Listed below are 7 films that contain manganese with their work function, maximum atomic spin moment and density of states near the Fermi level, all calculated with PBEsol in CP2K 2026.2. All crystal structures had been relaxed with PBE before these calculations.

| crystal | crystal structure | film | work function (eV) | max. spin moment of an atom (μB) | DOS within 0.2 eV of the Fermi level (states/eV per atom) |
|---|---|---|---|---|---|
| MnFeO2(001) | I4_1/amd | 4.5 Å | 3.63 | 4.6 | 0.493 |
| Mn2ZnNi(110) | P4/mmm | 4.1 Å | 4.14 | 4.1 | 0.627 |
| MnGa(110) | P4/mmm | 13.4 Å | 4.79 | 3.6 | 0.577 |
| TaMnSi4(100) | C2/m | 15.6 Å | 4.80 | 1.5 | 0.426 |
| MnCrTe2(11-20) | R3m | 8.9 Å | 4.81 | 4.7 | 0.627 |
| Mn2WB4(010) | Immm | 7.7 Å | 5.08 | 3.2 | 0.467 |
| MnPt3(111) | Cu3Au type | 6.8 Å | 5.31 | 4.4 | 1.074 |

- In general, a larger maximum atomic spin moment goes with a higher density of states near the Fermi level in this table.
- For MnFeO2(001) (maximum atomic spin moment 4.6 μB, density of states near the Fermi level 0.493 states/eV per atom) and Mn2ZnNi(110) (maximum atomic spin moment 4.1 μB, density of states near the Fermi level 0.627 states/eV per atom), the tendency fails: the larger maximum atomic spin moment belongs to MnFeO2(001), yet its density of states near the Fermi level is lower.
- MnCrTe2(11-20) has the largest maximum atomic spin moment in the table, at 4.7 μB, and TaMnSi4(100) the smallest, at 1.5 μB.